### Table of electron affinity, ionisation energy and minimum direct gap for films with (11-20) faces

This memo reports electron affinity, ionisation energy and minimum direct gap for 11 films with (11-20) faces. All values come from PBEsol calculations in VASP 6.6.1. These calculations use structures previously relaxed with PBE.

| crystal | crystal structure | film | electron affinity (eV) | ionisation energy (eV) | minimum direct gap (eV) |
|---|---|---|---|---|---|
| AlCuO2(11-20) | P6_3/mmc | 7.2 Å | 3.35 | 4.8 | 1.476 |
| AlInAsP(11-20) | R3m | 12.4 Å | 4.11 | 5.1 | 1.155 |
| SnGeSiC(11-20) | R3m | 7.5 Å | 4.37 | 4.5 | 0.257 |
| Al2AsP(11-20) | P3m1 | 11.9 Å | 3.96 | 5.5 | 1.612 |
| InBP2(11-20) | R3m | 7.4 Å | 4.46 | 5.0 | 0.749 |
| Mg3ZnO4(11-20) | R-3m | 7.6 Å | 3.44 | 4.7 | 1.263 |
| Pb2SeS(11-20) | R-3m | 4.3 Å | 3.21 | 4.9 | 1.828 |
| LiAlO2(11-20) | R-3m | 7.1 Å | 2.47 | 5.7 | 3.256 |
| CaAl2SiPb(11-20) | P3m1 | 4.3 Å | 3.57 | 4.3 | 0.759 |
| SiGe5(11-20) | P3m1 | 8.1 Å, H-capped | 3.51 | 4.5 | 1.165 |
| LiScS2(11-20) | R-3m | 7.4 Å | 3.57 | 5.5 | 1.968 |

In general, where the electron affinity is larger, the minimum direct gap is smaller. Al2AsP(11-20) and SiGe5(11-20) go the other way. Al2AsP(11-20) has the larger electron affinity, 3.96 eV against 3.51 eV, and still its minimum direct gap is larger, 1.612 eV against 1.165 eV. The pair of LiScS2(11-20) and AlCuO2(11-20) likewise runs against the trend. Although LiScS2(11-20) has a larger electron affinity (3.57 eV, against 3.35 eV), its minimum direct gap is larger, at 1.968 eV compared with 1.476 eV for AlCuO2(11-20). Crystals that contain silicon, 3 in all, average 0.727 eV in minimum direct gap, against 1.663 eV for the remainder.